We ran PET-OMAD-S calculations in UPET 0.3.1 for 16 crystals of space group P-42m. The table shows the resulting estimated Vickers hardness, lattice parameter a and elastic constant C13.

```
crystal,estimated Vickers hardness (GPa),a (Å),C13 (GPa)
Al6GaBN8,18.7,4.31,162
Al2GaInN4,13.2,4.56,140
B4AsPN2,24.4,4.14,131
Si14GeC,8.5,5.31,67
Al6GaBP8,7.5,5.35,65
In4AsPN2,5.6,5.48,63
Si14GeSn,6.8,5.51,60
AlGa2InP4,5.8,5.55,59
Al4SbAsP2,5.4,5.69,53
Al6GaBAs8,6.4,5.57,51
Al4SbAs2P,5.3,5.74,50
AlGa2InAs4,4.9,5.77,47
AlGaIn2As4,4.3,5.87,46
In4SbAs2P,3.7,6.15,42
Al6GaBSb8,4.4,6.03,41
AlGaIn2Sb4,3.5,6.31,34
```

Compare the lattice parameter a and elastic constant C13 columns. Mostly, where the lattice parameter a is larger, the elastic constant C13 is lower. Not all crystals follow it. Al6GaBN8 has a larger lattice parameter a than B4AsPN2, 4.31 Å versus 4.14 Å. Its elastic constant C13, however, is higher: 162 GPa versus 131 GPa. These calculations do not show whether all of these crystals can be made. Some exist only on paper.